Films with (10-10) faces: calculated density of states near the Fermi level, work function and mean nearest-neighbour distance

For 8 films with (10-10) faces, the density of states near the Fermi level, work function and mean nearest-neighbour distance were obtained from LDA calculations in VASP and are collected in the following table.

| crystal | crystal structure | film | DOS within 0.2 eV of the Fermi level (states/eV per atom) | work function (eV) | mean nearest-neighbour distance (Å) |
|---|---|---|---|---|---|
| ZrMo2N3(10-10) | P6_322 | 4.3 Å | 0.66 | 3.52 | 2.05 |
| Hf2CN(10-10) | P-3m1 | 8.2 Å | 0.59 | 3.64 | 2.20 |
| TiMoN2(10-10) | P-3m1 | 9.8 Å | 0.44 | 4.50 | 2.07 |
| InNi(10-10) | P6/mmm | 5.9 Å | 0.68 | 4.55 | 2.47 |
| PdSb(10-10) | NiAs type | 7.0 Å | 0.81 | 4.87 | 2.65 |
| Ru(10-10) | hcp | 4.6 Å | 1.42 | 5.20 | 2.56 |
| NiCu(10-10) | R-3m | 4.2 Å | 1.32 | 5.22 | 2.34 |
| NiPd(10-10) | – | 9 Å, Ni at the surface | 1.94 | 5.24 | 2.46 |

The smallest work function is obtained for ZrMo2N3(10-10), with 3.52 eV, and the largest for NiPd(10-10), with 5.24 eV. On the whole, crystals with a higher density of states near the Fermi level are found to have a larger work function. This tendency does not hold for ZrMo2N3(10-10) and TiMoN2(10-10). Although ZrMo2N3(10-10) has the higher density of states near the Fermi level of the two (0.66 states/eV per atom against 0.44 states/eV per atom), its work function, 3.52 eV, is smaller than that of TiMoN2(10-10), 4.50 eV. When the crystals are grouped, the 3 that contain nitrogen show a mean work function of 3.89 eV, while the remainder show 5.02 eV.